Crystals of space group Cmcm, calculated mean nearest-neighbour distance and longitudinal speed of sound

For 17 crystals of space group Cmcm, the mean nearest-neighbour distance and longitudinal speed of sound were computed at the r2SCAN level in the unnamed code and are listed here.

```json
[
  {"crystal": "ThAu", "mean nearest-neighbour distance (Å)": 3.0186, "longitudinal speed of sound (km/s)": 3.1},
  {"crystal": "ThIr", "mean nearest-neighbour distance (Å)": 2.8996, "longitudinal speed of sound (km/s)": 3.4},
  {"crystal": "ThRh", "mean nearest-neighbour distance (Å)": 2.8633, "longitudinal speed of sound (km/s)": 3.5},
  {"crystal": "ThGa", "mean nearest-neighbour distance (Å)": 2.8754, "longitudinal speed of sound (km/s)": 3.8},
  {"crystal": "ThAl", "mean nearest-neighbour distance (Å)": 2.9114, "longitudinal speed of sound (km/s)": 4.0},
  {"crystal": "Zr3Te2Se", "mean nearest-neighbour distance (Å)": 2.8289, "longitudinal speed of sound (km/s)": 5.0},
  {"crystal": "Hf3AlN", "mean nearest-neighbour distance (Å)": 2.3635, "longitudinal speed of sound (km/s)": 5.2},
  {"crystal": "HfSi2", "mean nearest-neighbour distance (Å)": 2.5543, "longitudinal speed of sound (km/s)": 5.8},
  {"crystal": "ZrTiGe", "mean nearest-neighbour distance (Å)": 2.6747, "longitudinal speed of sound (km/s)": 5.9},
  {"crystal": "Zr2HfAlN", "mean nearest-neighbour distance (Å)": 2.3842, "longitudinal speed of sound (km/s)": 6.0},
  {"crystal": "NaMgF3", "mean nearest-neighbour distance (Å)": 2.0430, "longitudinal speed of sound (km/s)": 6.2},
  {"crystal": "ZrSi2", "mean nearest-neighbour distance (Å)": 2.5715, "longitudinal speed of sound (km/s)": 7.3},
  {"crystal": "NiB", "mean nearest-neighbour distance (Å)": 1.9337, "longitudinal speed of sound (km/s)": 7.8},
  {"crystal": "MgGe2O5", "mean nearest-neighbour distance (Å)": 1.8575, "longitudinal speed of sound (km/s)": 7.8},
  {"crystal": "ZrAl2O5", "mean nearest-neighbour distance (Å)": 1.8826, "longitudinal speed of sound (km/s)": 8.1},
  {"crystal": "Si", "mean nearest-neighbour distance (Å)": 2.3426, "longitudinal speed of sound (km/s)": 8.5},
  {"crystal": "Al2SiO5", "mean nearest-neighbour distance (Å)": 1.7738, "longitudinal speed of sound (km/s)": 10.6}
]
```

The highest longitudinal speed of sound in the table was found for Al2SiO5, at 10.6 km/s. The lowest longitudinal speed of sound was that of ThAu, at 3.1 km/s. The mean nearest-neighbour distance and the longitudinal speed of sound mostly moved in opposite directions: where the mean nearest-neighbour distance was larger, the longitudinal speed of sound was usually lower. Comparing ZrSi2 with Hf3AlN gave an exception. ZrSi2 had a larger mean nearest-neighbour distance, 2.5715 Å against 2.3635 Å, and still a longitudinal speed of sound that was higher, 7.3 km/s against 5.2 km/s. We saw the same kind of deviation for Si and MgGe2O5. Here Si showed the larger mean nearest-neighbour distance (2.3426 Å, compared with 1.8575 Å for MgGe2O5), but the longitudinal speed of sound computed for Si, 8.5 km/s, was higher than the 7.8 km/s computed for MgGe2O5.